**Table of minimum direct gap, ionisation energy and electron affinity for films that contain germanium**

This table lists the minimum direct gap, ionisation energy and electron affinity of 17 films that contain germanium, calculated with PBE in GPAW 26.7.0 with local orbitals.

| crystal | crystal structure | film | minimum direct gap (eV) | ionisation energy (eV) | electron affinity (eV) |
|---|---|---|---|---|---|
| GeO2(001) | P4_12_12 | 5.5 Å | 2.317 | 7.85 | 5.54 |
| SiGeO4(110) | I4_1md | 4.4 Å | 3.031 | 8.45 | 5.43 |
| SiGe2Sn3C6(010) | Cm | 10.2 Å | 0.661 | 4.89 | 4.37 |
| GeSe2(110) | I-42d | 12.8 Å | 1.410 | 5.73 | 4.33 |
| Ge3TeSeS(010) | Cm | 6.0 Å | 0.933 | 4.92 | 4.15 |
| Si2GeC(11-20) | R3m | 3.6 Å | 1.036 | 4.89 | 4.03 |
| Ge4H(0001) | – | 13 Å, H-capped, H at the surface | 0.195 | 4.22 | 4.03 |
| GePb(110) | zinc blende | 4.5 Å | 0.892 | 4.24 | 3.86 |
| Si3Ge2SnC2(11-20) | P3m1 | 3.6 Å | 0.815 | 4.58 | 3.85 |
| GeSnN2(010) | Ima2 | 11.7 Å | 1.090 | 4.38 | 3.80 |
| SiGeN2O(100) | P2_1 | 9.7 Å | 2.960 | 6.59 | 3.78 |
| Ge3Sn(11-20) | R3m | 6.4 Å, H-capped | 1.197 | 4.54 | 3.55 |
| Si2Ge(010) | Imm2 | 11.8 Å, H-capped | 1.076 | 4.49 | 3.42 |
| Mg4SiGe(11-20) | R-3m | 9.0 Å | 0.370 | 3.77 | 3.40 |
| SiGe2Sn(11-20) | R3m | 6.3 Å, H-capped | 1.519 | 4.63 | 3.35 |
| GeSn(110) | zinc blende | 4.4 Å, H-capped | 1.758 | 4.82 | 3.31 |
| Si3GeSn2(11-20) | P3m1 | 4.2 Å, H-capped | 2.080 | 4.96 | 2.90 |

Crystals with a higher ionisation energy tend to have a larger minimum direct gap as well. SiGe2Sn3C6(010) and GeSnN2(010) go against the trend. With 4.89 eV against 4.38 eV, SiGe2Sn3C6(010) has the higher ionisation energy, yet its minimum direct gap of 0.661 eV is smaller than the 1.090 eV of GeSnN2(010). Ge3TeSeS(010) and Ge3Sn(11-20) also go against the trend. Ge3TeSeS(010) has the higher ionisation energy (4.92 eV against 4.54 eV), yet its minimum direct gap is smaller (0.933 eV against 1.197 eV). SiGe2Sn3C6(010) and Si3GeSn2(11-20) nearly match in ionisation energy (4.89 eV and 4.96 eV), while their values of minimum direct gap, 0.661 eV and 2.080 eV, are clearly apart. For the 3 crystals that contain oxygen, the mean ionisation energy comes to 7.63 eV. The remaining crystals average 4.65 eV. At 8.45 eV, the ionisation energy of SiGeO4(110) is the highest ionisation energy here. The lowest ionisation energy is that of Mg4SiGe(11-20), at 3.77 eV.